Below are formation energy, density and mean nearest-neighbour distance for 10 crystals of four elements. Every value comes from PBE+D3(BJ) calculations done in VASP.

| crystal | structure | formation energy (eV/atom) | density (g/cm³) | mean nearest-neighbour distance (Å) |
|---|---|---|---|---|
| Nb2PbSb2O9 | I4/mmm | -1.9698 | 7.06 | 2.0940 |
| ZrHfBr4Cl4 | P2 | -1.7870 | 4.04 | 2.4652 |
| YTaBr3Cl5 | P1 | -1.6618 | 3.80 | 2.4518 |
| MgCuPCl | R3m | -0.6741 | 3.41 | 2.3654 |
| AlB7As2N6 | Pm | -0.5762 | 2.85 | 1.6078 |
| Sn3TeSe3S2 | Cm | -0.3559 | 5.62 | 2.6765 |
| Al2B4PN5 | Amm2 | -0.3386 | 2.17 | 1.4843 |
| WMo3Te7S | Pm | -0.2549 | 8.20 | 2.6745 |
| GaAuSb2Se5 | P3m1 | -0.2370 | 7.18 | 2.7480 |
| InB5P2N4 | Amm2 | 0.0115 | 3.19 | 1.5878 |

Sorting by density roughly sorts by mean nearest-neighbour distance as well, with a higher density usually meaning a larger mean nearest-neighbour distance. An exception is Nb2PbSb2O9 against ZrHfBr4Cl4. Its density is higher (7.06 g/cm³ against 4.04 g/cm³), yet its mean nearest-neighbour distance is smaller (2.0940 Å against 2.4652 Å). Although Nb2PbSb2O9 and GaAuSb2Se5 hardly differ in density (7.06 g/cm³ versus 7.18 g/cm³), their mean nearest-neighbour distance values, 2.0940 Å and 2.7480 Å, are clearly different.